A comparison of density of states near the Fermi level and net spin moment per atom across crystals of space group F-43m

Here we consider 10 crystals of space group F-43m and report their density of states near the Fermi level and net spin moment per atom, which were calculated at the WC level with FLEUR MaX-R8.1. Structural relaxation had been carried out beforehand with PBEsol, and these structures were used without change.

```
crystal   DOS within 0.2 eV of the Fermi level (states/eV per atom)  net moment per atom (μB)
Fe2CoGe                                                        0.45                       1.3
MnCoRuSi                                                       0.52                       1.0
GdMgFe4                                                        1.17                       2.3
GdMgIr4                                                        0.92                       1.2
TiNbCo4                                                        1.50                       0.0
AlNiRhRu                                                       1.33                       0.1
AlCo4W                                                         1.43                       0.0
GdInPt4                                                        0.57                       1.2
TiCo4W                                                         1.71                       0.0
NbCo4W                                                         1.71                       0.0
```

For the 3 entries that contain tungsten, the mean density of states near the Fermi level comes to 1.62 states/eV per atom. The other entries average 0.92 states/eV per atom. The net spin moment per atom and the density of states near the Fermi level broadly move in opposite directions: where the net spin moment per atom is larger, the density of states near the Fermi level is usually lower. An example of an exception is provided by GdMgFe4 and MnCoRuSi. The net spin moment per atom is larger for GdMgFe4 (2.3 μB) than for MnCoRuSi (1.0 μB), but the density of states near the Fermi level is higher for GdMgFe4, at 1.17 states/eV per atom against 0.52 states/eV per atom.